# Overview of density of states near the Fermi level and maximum atomic spin moment in films with (110) faces that contain cobalt

For 7 films with (110) faces that contain cobalt, the density of states near the Fermi level and maximum atomic spin moment were calculated with PBE in CP2K 2026.2. The results are given below. The calculations use geometries relaxed earlier with PBEsol.

```
crystal,crystal structure,film,DOS within 0.2 eV of the Fermi level (states/eV per atom),max. spin moment of an atom (μB)
FeCo2Si(110),Heusler,3.9 Å,0.785,3.10
AlFe3Co2(110),P4/mmm,3.9 Å,0.703,2.88
FeCo(110),CsCl type,4.0 Å,0.717,2.85
Hf2Fe3Co5(110),–,"10 Å, Hf at the surface",0.590,2.81
HfCo(110),CsCl type,11.0 Å,0.602,0.99
Al2CoIr(110),P4/mmm,6.2 Å,0.606,0.54
CoSi(110),CsCl type,7.8 Å,0.602,0.46
```

Crystals with a larger maximum atomic spin moment tend to have a higher density of states near the Fermi level as well, though not without exception. One exception is Hf2Fe3Co5(110) compared with Al2CoIr(110). Its maximum atomic spin moment of 2.81 μB exceeds the 0.54 μB of Al2CoIr(110), while its density of states near the Fermi level of 0.590 states/eV per atom is lower than the 0.606 states/eV per atom of Al2CoIr(110). Of the crystals in the table, FeCo2Si(110) has the largest maximum atomic spin moment, at 3.10 μB, and CoSi(110) has the smallest maximum atomic spin moment, at 0.46 μB. Of the crystals listed, 4 contain iron. Their mean maximum atomic spin moment is 2.91 μB, while the others average 0.66 μB.